We calculate the formation energy and mean nearest-neighbour distance of 10 crystals that contain copper with PET-OMat-S, using UPET, and collect the results in the table below.

| crystal | structure | formation energy (eV/atom) | mean nearest-neighbour distance (Å) |
|---|---|---|---|
| NiCuRh4S8 | F-43m | −0.4648 | 2.28 |
| Co3NiCu3Hg | P-6m2 | 0.2578 | 2.51 |
| CuPdGe4 | R-3m | −0.0419 | 2.56 |
| Cu3Ir | R-3m | 0.0526 | 2.57 |
| NiCuSn2 | P-6m2 | −0.1299 | 2.59 |
| Cu2AgSb | P-6m2 | 0.1651 | 2.59 |
| Cu3W4 | Fmm2 | 0.2592 | 2.61 |
| Cu2AgRh | P2/m | 0.1568 | 2.67 |
| BaCu2Se2 | I4/mmm | −0.8519 | 2.70 |
| In4NiCu | P4/mmm | −0.0790 | 2.71 |

If you sort by formation energy, the mean nearest-neighbour distances come out with no clear pattern. The formation energy is highest for Cu3W4, at 0.2592 eV/atom, and lowest for BaCu2Se2, at −0.8519 eV/atom.